We calculated the density and volume per atom of 16 crystals that contain titanium with MACE-MPA-0, using MACE, and the results are given below.

```
crystal               density (g/cm³)  volume per atom (Å³)
Hf3TiO8 (Immm)                    8.1                12.213
ZrHfTi2N4 (I4/mmm)                8.0                10.947
Zr2TiN3 (I4/mmm)                  6.5                11.521
KLaHfTiO6 (F-43m)                 6.4                13.007
La3Ti2N3O4 (I-4m2)                6.4                13.453
ZrTiN2 (C2/m)                     6.3                11.015
TiTe2 (Pa-3)                      6.2                27.041
HfTi2NbO8 (Pm)                    5.9                11.700
TiGa3O6 (R3)                      5.7                10.275
ZrTi2C3 (I4/mmm)                  5.4                11.354
BaSrTi2O6 (Pmm2)                  5.4                12.854
TiTl2As2S6 (P-3)                  4.7                25.563
ZrTiSe3S (Amm2)                   4.7                24.111
Sr4MgTi3O10 (I4/mmm)              4.7                13.429
MgTi2ZnO6 (R3)                    4.4                10.621
Ti3GeO8 (R3m)                     2.0                23.963
```

In this set, the volume per atom did not follow the density in any recognisable pattern. We took density as mean atomic mass over volume per atom, in u/Å³, and converted to g/cm³ with a factor of 1.6605. The smallest volume per atom in the table belonged to TiGa3O6 (10.275 Å³), the largest to TiTe2 (27.041 Å³). Calculations of this kind do not tell whether every crystal here can be made. Some of them exist only on paper.